# Calculated formation energy and effective electron mass of crystals that contain germanium

For 8 crystals that contain germanium, the formation energy and effective electron mass below were computed with PBE using VASP.

| crystal | structure | formation energy (eV/atom) | electron mass (mₑ) |
|---|---|---|---|
| Sc2ZrGeO7 | Cmc2_1 | −2.80 | 2.4 |
| Mg4Ti2SiGeO12 | R3 | −2.67 | 1.5 |
| MgTiGeSnO6 | R3 | −2.10 | 0.7 |
| Ge8Sn4Te8Se3S | P3m1 | −0.20 | 0.3 |
| Mg2Ge3O8 | P6_3mc | −1.99 | 0.3 |
| Si5Ge | P2/m | 0.01 | 0.3 |
| Zn2Ga2CdGeO8 | Cm | −1.48 | 0.2 |
| MgGeAsP | I2_12_12_1 | −0.29 | 0.1 |

Crystals with a larger effective electron mass mostly have a lower formation energy. The trend fails for Ge8Sn4Te8Se3S against Zn2Ga2CdGeO8. With the larger effective electron mass (0.3 mₑ against 0.2 mₑ), Ge8Sn4Te8Se3S has the higher formation energy (−0.20 eV/atom against −1.48 eV/atom). Si5Ge has the highest formation energy in the table, 0.01 eV/atom, and Sc2ZrGeO7 the lowest, −2.80 eV/atom. These calculations do not show whether all of these crystals can be made. Some exist only on paper.